Using LAMMPS and EAM, I worked out the shear modulus, maximum zone-centre phonon frequency without LO shift and minimum optical phonon frequency of 7 crystals of space group Amm2 that contain palladium. The results are gathered in the table. The mean atomic mass is not a result of the calculations. I read it off the formula.

```
crystal,shear modulus (GPa),"max. phonon at Γ, no LO shift (cm⁻¹)",mean atomic mass (u),min. optical phonon at Γ (cm⁻¹)
Fe2CoPd3,46.78,238.37,81.65,74
Fe2Ni2Pd3Pt,52.19,247.84,92.93,75
Co4NiPd3,52.61,268.69,76.71,99
CoNi3Pd2,54.61,268.14,74.64,129
Fe2CoNiPd2,50.87,258.96,73.69,130
Fe3CoCuPd,41.18,262.24,66.07,134
Fe3CoNiPd,44.89,268.65,65.26,139
```

If I sort the table by minimum optical phonon frequency, Fe3CoNiPd comes out on top at 139 cm⁻¹ and Fe2CoPd3 at the bottom at 74 cm⁻¹. As a rule of thumb, the minimum optical phonon frequency and the mean atomic mass pull in opposite directions here: where the minimum optical phonon frequency is higher, the mean atomic mass tends to be lower. Fe2Ni2Pd3Pt and Fe2CoPd3 break the pattern. With 75 cm⁻¹, Fe2Ni2Pd3Pt has the higher minimum optical phonon frequency (against 74 cm⁻¹ for Fe2CoPd3), while its mean atomic mass of 92.93 u is higher than the 81.65 u of Fe2CoPd3.